**Sheets that contain oxygen: energy above the bulk, band gap and ionisation energy**

Shown below are 6 sheets that contain oxygen with their energy above the bulk, band gap and ionisation energy. All values were calculated with PBE+D3(BJ) using CP2K.

| crystal | form | energy above the bulk (J/m²) | band gap (eV) | ionisation energy (eV) |
|---|---|---|---|---|
| LiPH2O2 | single layer | 0.2 | 5.781 | 6.32 |
| As2O3 | 3 layers | 0.3 | 3.461 | 5.99 |
| LuBiS2O | 2 layers | 0.7 | 0.563 | 5.03 |
| H3OF | single layer | 0.2 | 7.841 | 8.85 |
| LiIO4 | 2 layers | 0.6 | 1.431 | 8.44 |
| LaIO | single layer | 0.3 | 3.892 | 6.70 |

Among these crystals, the band gap is largest for H3OF and smallest for LuBiS2O, at 7.841 eV and 0.563 eV respectively. Crystals with a higher energy above the bulk tend to have a smaller band gap.